I used SevenNet with SevenNet-l3i5 to calculate the elastic constant C13, longitudinal speed of sound and elastic constant C44 of 19 crystals of space group I-4, and the table lists the results.

```
crystal     C13 (GPa)  longitudinal speed of sound (km/s)  C44 (GPa)
AlTlCdTe4        17.4                               2.586         15
AlGaCdTe4        21.1                               2.917         21
CdHg4Te4Se       30.8                               2.696         18
ZnHg4Te4Se       32.2                               2.784         20
Sn9C             39.9                               3.146         11
SrCaW2O8         40.5                               4.096         23
MgBePb2As4       45.3                               3.399         17
Cu2HgSnSe4       46.6                               3.467         22
MgBeGe2As4       47.6                               4.388         26
AlAg2BSe4        48.6                               3.880         19
Ga2CuAuSe4       49.0                               3.576         21
InAg2BS4         56.0                               4.299         20
Zn2SiGeP4        57.4                               5.622         42
YGaIn2N4        119.7                               5.720         61
HfGe2SnO8       125.4                               6.151         43
ZrHfTiGeO8      130.3                               6.256         37
ZrHfGe2O8       137.8                               6.792         67
Zr2SiGeO8       145.2                               7.730         66
ZrSi4C5         149.8                               8.897        119
```

As a tendency, the longitudinal speed of sound and the elastic constant C13 rise together: the crystals whose longitudinal speed of sound is higher are mostly those whose elastic constant C13 is higher. The tendency does not hold for SrCaW2O8 and Cu2HgSnSe4. The longitudinal speed of sound is 4.096 km/s for SrCaW2O8 and 3.467 km/s for Cu2HgSnSe4, so it is higher for SrCaW2O8, whereas the elastic constant C13 of SrCaW2O8 (40.5 GPa) is lower than that of Cu2HgSnSe4 (46.6 GPa). A similar longitudinal speed of sound need not mean a similar elastic constant C13. Zn2SiGeP4 and YGaIn2N4 have longitudinal speeds of sound of 5.622 km/s and 5.720 km/s, but elastic constants C13 of 57.4 GPa and 119.7 GPa.